Computed elastic constant C11, formation energy, elastic constant C33 and volume per atom of crystals that contain silicon

The following table holds the elastic constant C11, formation energy, elastic constant C33 and volume per atom of 7 crystals that contain silicon. All values come from calculations with PET-OMAD-S in UPET.

| crystal | C11 (GPa) | formation energy (eV/atom) | C33 (GPa) | volume per atom (Å³) |
|---|---|---|---|---|
| Si2GeSn3 (I-4m2) | 91.96 | 0.1165 | 81 | 27.219 |
| ZrPd12Si3Ge2 (P-6) | 234.22 | −0.6883 | 157 | 14.536 |
| TaSiGeC (R3m) | 163.16 | 0.2938 | 212 | 16.551 |
| Si5Ge2SnC4 (P3m1) | 200.19 | 0.2839 | 280 | 14.247 |
| Ru4Si3Ge (R3) | 322.81 | −0.6069 | 333 | 13.169 |
| ZnSiN2 (R3m) | 326.01 | −0.6305 | 363 | 10.467 |
| Si3N4 (P6_3/m) | 394.87 | −1.2532 | 496 | 10.490 |

In most cases a higher elastic constant C11 comes with a lower formation energy. A comparison of TaSiGeC and Si2GeSn3 runs against this tendency. TaSiGeC has the higher elastic constant C11 of the two (163.16 GPa against 91.96 GPa), while its formation energy (0.2938 eV/atom) is higher than that of Si2GeSn3 (0.1165 eV/atom). The largest value of the formation energy belongs to TaSiGeC (0.2938 eV/atom) and the smallest to Si3N4 (−1.2532 eV/atom).